We calculated the volume per atom and density of 9 crystals of space group P1 with SevenNet-l3i5+D3(BJ). The calculations were run in SevenNet 0.13.0, and the results are collected in the table below.

| crystal | volume per atom (Å³) | density (g/cm³) |
|---|---|---|
| Al2GaInN4 | 11.9 | 5.150 |
| Bi4Sb4Te10SeS | 31.5 | 7.144 |
| AlGa10InAs2P10 | 21.3 | 4.220 |
| Bi2Sb2Te5Se | 31.6 | 7.237 |
| Zn2HgTe3 | 27.2 | 7.274 |
| YTaBr7F | 31.5 | 4.475 |
| Ta6NbSbN8O8 | 13.7 | 7.802 |
| TaNbAl2N4O2 | 16.4 | 4.207 |
| Bi2Sb2Te5S | 31.3 | 7.055 |

- Of the crystals listed, Ta6NbSbN8O8 has the highest density, at 7.802 g/cm³, and TaNbAl2N4O2 has the lowest density, at 4.207 g/cm³.
- Sorting the table by the volume per atom leaves the density without any clear pattern.
- The density of a crystal equals its mean atomic mass divided by its volume per atom. Taking the mass in u and the volume in Å³, one multiplies by 1.6605 to obtain g/cm³.
- For the 3 crystals that contain aluminium, the mean density comes to 4.526 g/cm³. The remaining crystals give a mean of 6.831 g/cm³.